Here 11 films with (001) faces that contain iron are compared by their mean nearest-neighbour distance and maximum atomic spin moment, each value calculated with PBE as implemented in the unnamed plane-wave code.

| crystal | crystal structure | film | mean nearest-neighbour distance (Å) | max. spin moment of an atom (μB) |
|---|---|---|---|---|
| FeSb2(001) | – | 8 Å, Fe at the surface | 2.52 | 2.29 |
| Fe3Ni4(001) | C2/m | 5.8 Å | 2.42 | 2.71 |
| FeSiO3(001) | C2/c | 9.9 Å | 1.70 | 3.37 |
| MnFeGe2(001) | P2_1 | 9.4 Å | 2.41 | 2.43 |
| Fe5Ni7Ru2(001) | – | 9 Å, Ru at the surface | 2.46 | 2.75 |
| Fe2TeO6(001) | P4_2/mnm | 17.9 Å | 1.91 | 3.71 |
| Fe3Ni2Sb10(001) | – | 8 Å, Ni at the surface | 2.49 | 1.57 |
| Fe(001) | bcc | 9.9 Å | 2.44 | 2.93 |
| FeNi(001) | Cccm | 6.2 Å | 2.42 | 2.93 |
| FeNi2(001) | I4/mmm | 15.9 Å | 2.48 | 2.67 |
| Fe5Ni7Cu2(001) | – | 9 Å, Cu at the surface | 2.45 | 2.77 |

Next, set maximum atomic spin moment against mean nearest-neighbour distance. On the whole, the crystals with a larger maximum atomic spin moment are those with a smaller mean nearest-neighbour distance. Fe5Ni7Cu2(001) runs against this trend. Its maximum atomic spin moment is larger than that of MnFeGe2(001) (2.77 μB against 2.43 μB), yet its mean nearest-neighbour distance is larger (2.45 Å against 2.41 Å). At the top of the range stands Fe2TeO6(001), with a maximum atomic spin moment of 3.71 μB. At the bottom stands Fe3Ni2Sb10(001), with 1.57 μB.